For 8 crystals that contain carbon, the minimum direct gap and volume per atom were calculated with r2SCAN+SOC using VASP, and the results are given in the table. The column of mean atomic masses is given by the formula of each crystal rather than by the calculations.

```
crystal    structure  minimum direct gap (eV)  mean atomic mass (u)  volume per atom (Å³)
SnC      zinc blende                     0.93                    65                 16.19
SiPbC2         P-4m2                     1.14                    65                 13.95
SiSnC2         P-4m2                     2.34                    43                 12.99
NaSeCN           R3m                     3.73                    32                 21.49
GeSiC2         P-4m2                     2.17                    31                 11.17
NaCSN            R3m                     4.74                    20                 19.37
SiC      zinc blende                     5.06                    20                 10.33
NaCNO            R3m                     5.17                    16                 13.83
```

Values of the minimum direct gap range from 0.93 eV for SnC to 5.17 eV for NaCNO. Crystals with a higher mean atomic mass tend to have a smaller minimum direct gap. The tendency does not hold for SiSnC2 and GeSiC2. With a mean atomic mass of 43 u, SiSnC2 exceeds GeSiC2 (31 u), but its minimum direct gap, 2.34 eV, is larger than that of GeSiC2, 2.17 eV. When the table is divided into the 3 crystals that contain sodium and the others, mean minimum direct gaps of 4.55 eV and 2.33 eV are found, respectively. Whether all of these crystals can be made is not shown by calculations of this kind, and several exist only on paper.